### Density of states near the Fermi level and defect formation energy of hydrogen interstitials

The table lists the density of states near the Fermi level and defect formation energy of 17 hydrogen interstitials. All values were calculated with PBE in GPAW.

```
crystal,crystal structure,defect,DOS within 0.4 eV of the Fermi level (states/eV per atom),defect formation energy (eV)
Al3As3N8,Pm,"H interstitial, cell of 29 atoms",0.08,-0.964
Ti2N,P4_2/mnm,"H interstitial, cell of 25 atoms",0.49,-0.455
TiAl4,Immm,"H interstitial, cell of 36 atoms",0.62,0.024
Cu,fcc,"H interstitial, cell of 28 atoms",0.29,0.492
HfTiC2,R-3m,"H interstitial, cell of 29 atoms",0.16,0.640
Si2GeC,P-4m2,"H interstitial, cell of 33 atoms",0.21,0.668
Hg4Pt,Im-3m,"H interstitial, cell of 26 atoms",0.21,0.765
Ti2SiGe,Pmmm,"H interstitial, cell of 33 atoms",0.63,0.820
TaW3Si8,C2/m,"H interstitial, cell of 37 atoms",0.19,0.869
InN,I4/mmm,"H interstitial, −0.75% biaxial strain in the (001) plane, cell of 33 atoms",0.05,0.906
WP,Pnma,"H interstitial, cell of 33 atoms",0.47,0.975
Co2NiSi6,P-3m1,"H interstitial, cell of 37 atoms",0.21,1.001
Zr3TiN4,Pmmm,"H interstitial, cell of 33 atoms",0.36,1.498
W2MoSi6,Fmmm,"H interstitial, cell of 28 atoms",0.15,1.503
NiB,Cmcm,"H interstitial, cell of 25 atoms",0.34,1.523
WSi2,I4/mmm,"H interstitial, cell of 28 atoms",0.16,1.595
HfTiN2,P4/mmm,"H interstitial, cell of 33 atoms",0.40,1.862
```

Of all entries, the H interstitial in HfTiN2 has the highest defect formation energy (1.862 eV) and the H interstitial in Al3As3N8 the lowest defect formation energy (-0.964 eV). In this set, the density of states near the Fermi level and the defect formation energy seem to vary independently of each other. All defects here are neutral, and their energies assume atoms are exchanged with the pure elements.